Results for crystals that contain titanium, degree of spin polarisation near the Fermi level and density of states near the Fermi level

Below are 7 crystals that contain titanium with their degree of spin polarisation near the Fermi level and density of states near the Fermi level. The values were calculated with r2SCAN+rVV10, using VASP 6.6.1. The structures used here were relaxed beforehand with PBEsol. The mean atomic mass in the table is not a calculated result. It follows from the formula.

| crystal | degree of spin polarisation (%) | mean atomic mass (u) | DOS within 0.2 eV of the Fermi level (states/eV per atom) |
|---|---|---|---|
| Sr2TiFeO6 (P4/mmm) | 68.6 | 37.49 | 0.14 |
| TiAlBi2O6 (Amm2) | 50.7 | 58.88 | 0.25 |
| BaTi3O6 (P4/mmm) | 57.1 | 37.69 | 0.27 |
| TiCrN2 (P4/mmm) | 22.7 | 31.97 | 0.29 |
| TiFePd6 (P4/mmm) | 20.9 | 92.78 | 0.42 |
| HfTi2CrN4 (Cmmm) | 4.4 | 47.78 | 0.42 |
| Ti3Co2Cu2 (I4/mmm) | 29.2 | 55.51 | 0.69 |

Ti3Co2Cu2 has the highest density of states near the Fermi level in the table (0.69 states/eV per atom). The lowest density of states near the Fermi level belongs to Sr2TiFeO6 (0.14 states/eV per atom). There is a tendency for the density of states near the Fermi level to be lower in crystals whose degree of spin polarisation near the Fermi level is higher.

An exception is Ti3Co2Cu2: its degree of spin polarisation near the Fermi level is higher than that of TiFePd6 (29.2 % against 20.9 %), yet its density of states near the Fermi level is higher (0.69 states/eV per atom against 0.42 states/eV per atom). Split the table by whether the crystals contain oxygen: the 3 that do average 0.22 states/eV per atom in density of states near the Fermi level, the others 0.45 states/eV per atom.